The table lists the calculated volume per atom and formation energy of 12 crystals with the spinel structure that contain oxygen, obtained at the LDA level with VASP. The column of mean atomic masses derived from the formulas, not from the calculations. As usual with LDA, the volumes were probably a little too small and the densities a little too high.

```
crystal  volume per atom (Å³)  mean atomic mass (u)  formation energy (eV/atom)
ZnAl2O4                  9.23                    26                     -3.0493
MgAl2O4                  9.28                    20                     -3.4179
ZnNi2O4                  9.38                    35                     -1.3001
Fe2SiO4                  9.43                    29                     -1.9733
MgMn2O4                  9.45                    28                     -2.2212
Mg2VO4                   9.99                    23                     -2.9060
ZnGa2O4                 10.09                    38                     -2.1610
MgRh2O4                 10.80                    42                     -1.6178
Sc2ZnO4                 11.44                    31                     -3.2862
Mg2PbO4                 11.57                    46                     -2.3040
ZnIn2O4                 12.35                    51                     -1.8485
Cd2PbO4                 14.20                    71                     -1.2138
```

The volume per atom and the mean atomic mass tended to go up together in this table. One exception was Mg2VO4 compared with ZnNi2O4. Its volume per atom was larger, at 9.99 Å³ versus 9.38 Å³, but its mean atomic mass, at 23 u, was lower than the 35 u of ZnNi2O4. Along the series ZnAl2O4 9.23 Å³, ZnGa2O4 10.09 Å³, ZnIn2O4 12.35 Å³, in which one element moved down a group of the periodic table, the volume per atom rose at every step.